This data set lists the surface energy and electron affinity of 21 films that contain zinc, all calculated with PBE in Quantum ESPRESSO.

\begin{tabular}{lrrrr}
\hline
crystal & crystal structure & film & surface energy (J/m²) & electron affinity (eV) \\
\hline
ZnSnAs2(11-20) & P3m1 & 6.3 Å & 0.465 & 4.986 \\
MgZn3Te2S2(11-20) & P3m1 & 10.4 Å & 0.225 & 3.573 \\
Zn5TeSe4(100) & I-4m2 & 6.2 Å & 0.314 & 3.793 \\
Zn4SeS3(010) & Cm & 7.8 Å & 0.366 & 3.729 \\
ZnSn2O5(001) & Cmcm & 10.4 Å & 1.462 & 5.853 \\
MgZnO2(100) & Pmn2\_1 & 5.0 Å & 1.125 & 3.452 \\
Zn5TeSeS3(100) & Imm2 & 6.0 Å & 0.347 & 3.780 \\
MgZnTe2(11-20) & P3m1 & 6.7 Å & 0.248 & 3.297 \\
Mg2ZnO3(010) & C2/m & 4.5 Å & 1.848 & 3.997 \\
ZnTe(110) & zinc blende & 19.7 Å & 0.246 & 3.719 \\
HgZnTe2(11-20) & R3m & 6.8 Å & 0.162 & 4.102 \\
ZnCd2SeS2(11-20) & P3m1 & 4.1 Å & 0.260 & 3.811 \\
Ca2Zn2SeS3(11-20) & P3m1 & 8.3 Å & 0.297 & 2.798 \\
ZnSnO3(100) & C2/m & 19.0 Å & 0.600 & 5.537 \\
Na2ZnGeO4(010) & C2/m & 6.1 Å & 0.484 & 2.880 \\
MgZnF4(100) & Cmmm & 13.4 Å & 0.452 & 4.668 \\
Mg3Zn2O5(110) & I4/mmm & 6.4 Å & 0.750 & 2.953 \\
Zn3Te2S(010) & Cm & 12.6 Å & 0.225 & 3.799 \\
ZnBeSe2(110) & I-42d & 5.8 Å & 0.411 & 3.799 \\
ZnS(110) & zinc blende & 7.7 Å & 0.405 & 3.688 \\
ZnCdHgS3(010) & Cm & 4.1 Å & 0.215 & 4.032 \\
\hline
\end{tabular}

The electron affinities do not follow the surface energies in any clear way across this set. The 6 crystals that contain oxygen have a mean surface energy of 1.045 J/m², compared with 0.309 J/m² for the rest. The surface energy is highest for Mg2ZnO3(010), with 1.848 J/m², and lowest for HgZnTe2(11-20), with 0.162 J/m².